## Lattice parameter a and density computed for crystals of space group P3_221

For 6 crystals of space group P3_221 I have put together the lattice parameter a and density below. None of these numbers are measured. They come from LDA calculations run in GPAW 26.7.0. The mean atomic mass column did not need any calculation, since it comes straight from the chemical formula.

```
crystal  a (Å)  mean atomic mass (u)  density (g/cm³)
GeTe2    6.302                 109.3             6.07
Te       4.259                 127.6             6.84
GeO2     4.877                  34.9             4.49
SiO2     4.870                  20.0             2.71
GeS2     5.711                  45.6             3.50
GeSe2    5.975                  76.9             5.12
```

- If you sort the crystals by lattice parameter a, the mean atomic mass jumps around without any clear trend.
- Look at GeO2 4.877 Å, GeS2 5.711 Å, GeSe2 5.975 Å, GeTe2 6.302 Å, where just one element goes down the periodic table within its group. The lattice parameter a increases throughout.
- The lattice parameter a ranges from 4.259 Å for Te up to 6.302 Å for GeTe2.